Net spin moment per atom, degree of spin polarisation near the Fermi level and density of states near the Fermi level of crystals of space group Cmmm

The values of net spin moment per atom, degree of spin polarisation near the Fermi level and density of states near the Fermi level in this table are calculated, not measured. They come from PBE runs in FLEUR MaX-R8.1 for 6 crystals of space group Cmmm. The geometries used here come from an earlier relaxation with PBEsol.

```
crystal   net moment per atom (μB)  degree of spin polarisation (%)  DOS within 0.2 eV of the Fermi level (states/eV per atom)
ZrMnGa2                      0.629                             2.92                                                      0.596
HfMnGa2                      0.608                             4.04                                                      0.603
TiMnGa2                      0.550                             4.72                                                      0.640
Fe7Co                        2.197                            32.96                                                      0.880
Mn3Zn2Cd                     1.509                            52.33                                                      0.832
VFeO4                        0.247                            70.22                                                      0.640
```

- Of all entries, VFeO4 shows the highest degree of spin polarisation near the Fermi level (70.22 %). The lowest degree of spin polarisation near the Fermi level belongs to ZrMnGa2 (2.92 %).
- Crystals with a higher degree of spin polarisation near the Fermi level mostly have a higher density of states near the Fermi level as well. The tendency has exceptions.
- VFeO4 has a higher degree of spin polarisation near the Fermi level than Fe7Co, at 70.22 % against 32.96 %. Yet its density of states near the Fermi level is lower, at 0.640 states/eV per atom against 0.880 states/eV per atom.
- Averaged over the 3 crystals that contain gallium, the degree of spin polarisation near the Fermi level is 3.89 %. Averaged over all others, it is 51.84 %.